Values of density and basal-plane phonon-limited resistivity at 300 K for crystals of space group P3m1 that contain silver

This table gives calculated density and basal-plane phonon-limited resistivity at 300 K for 14 crystals of space group P3m1 that contain silver. The calculations used PBEsol and were run in the unnamed plane-wave code. Calculations of this kind do not show whether all of these crystals can be made, and some of them exist only on paper.

| crystal | density (g/cm³) | basal-plane phonon-limited resistivity at 300 K (μΩ cm) |
|---|---|---|
| Al3CoAg | 5.4 | 6.4 |
| Ti2AlAg | 5.8 | 60.6 |
| Al2CuAg | 6.3 | 8.7 |
| AlAg | 6.9 | 8.7 |
| TiCuAg | 8.1 | 36.1 |
| AgPdSnSb | 8.8 | 12.2 |
| Ga2Cu3Ag | 8.8 | 7.2 |
| GaCuAg | 9.1 | 8.3 |
| InAgAuSb | 10.0 | 11.3 |
| AlCuAgIr | 11.4 | 11.1 |
| AgRh | 11.7 | 11.4 |
| Cu2AgIr | 13.1 | 8.9 |
| CuAgRhIr | 13.8 | 11.7 |
| AgRhIr2 | 17.0 | 7.5 |

For the crystals listed, the density varies without any clear dependence on the basal-plane phonon-limited resistivity at 300 K. At 60.6 μΩ cm, Ti2AlAg has the highest basal-plane phonon-limited resistivity at 300 K in the table, and Al3CoAg, at 6.4 μΩ cm, has the lowest.